The table lists the Debye temperature and bulk modulus of 12 crystals of three elements, calculated with MACE-MPA-0 in MACE. The column of mean atomic mass is derived from the formula alone.

| crystal | structure | elastic Debye temperature (K) | mean atomic mass (u) | bulk modulus (GPa) |
|---|---|---|---|---|
| Cs3CuGe4 | Pmmn | 138.94 | 94.10 | 17.71 |
| In3Sb2P | Cmcm | 179.29 | 103.16 | 40.84 |
| Li4MgHg3 | Im-3m | 184.57 | 81.73 | 27.96 |
| Cd2SnO4 | Pbam | 347.12 | 58.22 | 135.61 |
| La2PN | P4/mmm | 348.13 | 80.70 | 85.53 |
| SrMgO4 | P2_1/c | 441.06 | 29.32 | 100.40 |
| HfAlNi6 | P4/mmm | 444.95 | 69.70 | 173.54 |
| Ga3In2N5 | R-3m | 526.22 | 50.88 | 188.08 |
| GeSn3O8 | Cmmm | 552.34 | 46.40 | 181.51 |
| Nb4CN3 | Fmm2 | 624.87 | 53.21 | 359.52 |
| Si5SnN8 | Pm | 700.41 | 26.51 | 175.86 |
| NbVC2 | P4/mmm | 775.00 | 41.97 | 305.96 |

NbVC2 has the highest Debye temperature in the table, 775.00 K, and Cs3CuGe4 the lowest, 138.94 K. In most cases, the crystal with the higher Debye temperature also has the higher bulk modulus. Si5SnN8 and Ga3In2N5 go against this. Si5SnN8 has the higher Debye temperature (700.41 K against 526.22 K), yet its bulk modulus is lower: 175.86 GPa against 188.08 GPa.